**The mean nearest-neighbour distance and surface energy of films that contain zinc**

The table below lists the mean nearest-neighbour distance and surface energy of 10 films that contain zinc, all calculated with PET-MAD-S 1.6 in UPET 0.3.1.

| crystal | crystal structure | film | mean nearest-neighbour distance (Å) | surface energy (J/m²) |
|---|---|---|---|---|
| ZnSiN2(100) | Pna2_1 | 13.1 Å | 1.77 | 2.083 |
| MgZnO2(11-20) | P3m1 | 6.5 Å | 1.90 | 1.343 |
| SrZn2N2(11-20) | P-3m1 | 5.4 Å | 2.13 | 1.251 |
| MgZn3O4(010) | Cm | 6.5 Å | 1.90 | 1.246 |
| ZnCuSn(110) | Fmmm | 4.5 Å | 2.49 | 0.718 |
| Zn2CdSeS2(100) | I-4m2 | 7.9 Å | 2.35 | 0.452 |
| Zn3Se2S(11-20) | P3m1 | 4.0 Å | 2.31 | 0.380 |
| Zn4TeSe2S(11-20) | P3m1 | 10.2 Å | 2.39 | 0.306 |
| ZnHgTeSe(11-20) | P3m1 | 6.5 Å | 2.51 | 0.263 |
| RbZnBr3(10-10) | P6_3/mmc | 6.4 Å | 2.77 | 0.123 |

A larger mean nearest-neighbour distance mostly goes with a lower surface energy in this table, although the trend is not strict. Not every crystal fits, though. ZnCuSn(110) has a larger mean nearest-neighbour distance than Zn3Se2S(11-20) (2.49 Å against 2.31 Å), yet a higher surface energy (0.718 J/m² against 0.380 J/m²).